The table below summarises the maximum shift of a host atom and outward shift of the neighbours of 6 oxygen vacancies. All values were obtained from SevenNet-l3i5 calculations performed in SevenNet.

```json
[
  {"crystal": "Li2TaNbO6", "crystal structure": "Amm2", "defect": "O vacancy (next to 1 Nb), cell of 29 atoms", "max. shift of a host atom (Å)": 0.39, "mean outward shift of neighbours (Å)": 0.39},
  {"crystal": "TaVAl2O8", "crystal structure": "Cm", "defect": "O vacancy (site 7 of 8), cell of 35 atoms", "max. shift of a host atom (Å)": 0.30, "mean outward shift of neighbours (Å)": 0.30},
  {"crystal": "BaSrTi2O6", "crystal structure": "P4mm", "defect": "O vacancy (site 4 of 4), cell of 29 atoms", "max. shift of a host atom (Å)": 0.25, "mean outward shift of neighbours (Å)": 0.25},
  {"crystal": "La2O3", "crystal structure": "P-3m1", "defect": "O vacancy (6-fold site), cell of 29 atoms", "max. shift of a host atom (Å)": 0.11, "mean outward shift of neighbours (Å)": 0.10},
  {"crystal": "IrO2", "crystal structure": "P4_2/mnm", "defect": "O vacancy, cell of 23 atoms", "max. shift of a host atom (Å)": 0.07, "mean outward shift of neighbours (Å)": -0.04},
  {"crystal": "Mg3ZnO4", "crystal structure": "R-3m", "defect": "O vacancy (next to 6 Mg), cell of 31 atoms", "max. shift of a host atom (Å)": 0.03, "mean outward shift of neighbours (Å)": 0.02}
]
```

Across the table, the maximum shift of a host atom spans from 0.03 Å in the O vacancy in Mg3ZnO4 up to 0.39 Å in the O vacancy in Li2TaNbO6. A larger maximum shift of a host atom is, for the most part, accompanied by a larger outward shift of the neighbours. The O vacancy in IrO2 and the O vacancy in Mg3ZnO4 run counter to this tendency. The maximum shift of a host atom of the O vacancy in IrO2 (0.07 Å) exceeds that of the O vacancy in Mg3ZnO4 (0.03 Å), whereas the outward shift of the neighbours of the O vacancy in IrO2 (−0.04 Å) is smaller than that of the O vacancy in Mg3ZnO4 (0.02 Å).